## Zinc vacancies in crystals that contain phosphorus: maximum shift of a host atom and outward shift of the neighbours

The 6 zinc vacancies in crystals that contain phosphorus in the table come with their maximum shift of a host atom and outward shift of the neighbours. These are r2SCAN results from VASP 6.6.1.

| crystal | crystal structure | defect | max. shift of a host atom (Å) | mean outward shift of neighbours (Å) |
|---|---|---|---|---|
| SrZn2P2 | P-3m1 | Zn vacancy, cell of 29 atoms | 0.15 | 0.038 |
| CaZn2P2 | P-3m1 | Zn vacancy, cell of 29 atoms | 0.14 | 0.023 |
| YZn3P3 | P6_3/mmc | Zn vacancy (4-fold site), cell of 41 atoms | 0.54 | 0.009 |
| ZnGeP2 | P-4m2 | Zn vacancy, cell of 31 atoms | 0.22 | -0.191 |
| K4ZnAsP | R3m | Zn vacancy, cell of 27 atoms | 1.67 | -0.974 |
| K4ZnP2 | R-3m | Zn vacancy, cell of 27 atoms | 1.74 | -1.005 |

The outward shift of the neighbours and the maximum shift of a host atom tend to move in opposite directions. Compare the Zn vacancy in SrZn2P2 (outward shift of the neighbours 0.038 Å, maximum shift of a host atom 0.15 Å) with the Zn vacancy in CaZn2P2 (outward shift of the neighbours 0.023 Å, maximum shift of a host atom 0.14 Å). Here the crystal with the larger outward shift of the neighbours has the larger maximum shift of a host atom.